All values in the table are calculated. They cover the elastic constant C33 and shear modulus of 10 crystals that contain chlorine and come from PET-OMat-S runs in UPET 0.3.1.

| crystal | structure | C33 (GPa) | shear modulus (GPa) |
|---|---|---|---|
| LaClO | P4/nmm | 79.61 | 31.7 |
| Co2PCl | P-4m2 | 263.11 | 28.6 |
| BaZrPCl | R3m | 66.28 | 19.6 |
| Ca2SnPCl3 | P4/mmm | 91.19 | 18.3 |
| NaLiCl2 | P4/mmm | 50.22 | 16.7 |
| CdPb2Cl6 | P-31m | 37.34 | 10.8 |
| CsK3Cl4 | R-3m | 23.58 | 8.1 |
| CsSnI2Cl | P4/mmm | 42.81 | 8.1 |
| Ag3AuCl4 | I4/mmm | 29.37 | 5.0 |
| Cs2KLiCl4 | P4mm | 11.22 | 3.8 |

At the top end, LaClO reaches a shear modulus of 31.7 GPa, and at the bottom end Cs2KLiCl4 has 3.8 GPa. On the whole, the elastic constant C33 is higher where the shear modulus is higher. One exception is LaClO, whose shear modulus of 31.7 GPa is higher than the 28.6 GPa of Co2PCl, whilst its elastic constant C33, 79.61 GPa, is lower than 263.11 GPa. The mean shear modulus is 6.7 GPa for the 3 crystals that contain caesium and 18.7 GPa for the others.